## Crystals of three elements: calculated net spin moment per atom, degree of spin polarisation near the Fermi level, mean nearest-neighbour distance and density of states near the Fermi level

In the table, calculated values of the net spin moment per atom, degree of spin polarisation near the Fermi level, mean nearest-neighbour distance and density of states near the Fermi level are given for 6 crystals of three elements. The calculations were performed with the unnamed plane-wave code at the PBE level.

| crystal | structure | net moment per atom (μB) | degree of spin polarisation (%) | mean nearest-neighbour distance (Å) | DOS within 0.2 eV of the Fermi level (states/eV per atom) |
|---|---|---|---|---|---|
| VNi2Sb | Heusler | 0.41 | 57.67 | 2.627 | 1.1 |
| MnNi2Pt | Pmm2 | 1.22 | 3.28 | 2.556 | 0.9 |
| Mn3Fe3Sn2 | P-6m2 | 1.50 | 5.76 | 2.534 | 0.9 |
| Co3Ni2Cu2 | I4mm | 0.86 | 64.42 | 2.484 | 1.0 |
| SrCoO3 | cubic perovskite | 0.52 | 74.33 | 2.075 | 0.7 |
| Al2CoB6 | R-3m | 0.20 | 45.99 | 1.929 | 0.3 |

The extremes of the mean nearest-neighbour distance are given by VNi2Sb with 2.627 Å at the upper end and by Al2CoB6 with 1.929 Å at the lower end. A tendency is observed for the mean nearest-neighbour distance to be larger where the density of states near the Fermi level is higher. A departure from this tendency is seen for Co3Ni2Cu2 and MnNi2Pt. Although the density of states near the Fermi level of Co3Ni2Cu2 (1.0 states/eV per atom) is higher than that of MnNi2Pt (0.9 states/eV per atom), its mean nearest-neighbour distance is smaller, at 2.484 Å against 2.556 Å.